### Data on crystals of space group Pm-3m: Poisson's ratio and lattice parameter a

Listed here are 6 crystals of space group Pm-3m with their Poisson's ratio and lattice parameter a, all calculated with LDA using the unnamed plane-wave code.

| crystal | Poisson's ratio | a (Å) |
|---|---|---|
| HfTi3N4 | 0.2333 | 4.2644 |
| Hf3TiN4 | 0.2456 | 4.4104 |
| Mn3ZnS4 | 0.2713 | 4.8697 |
| MnZn3S4 | 0.2762 | 4.9560 |
| Ti4Fe8Sn3C | 0.3299 | 5.7678 |
| V4N3O | 0.3339 | 4.0520 |

There is no evident connection here between lattice parameter a and Poisson's ratio.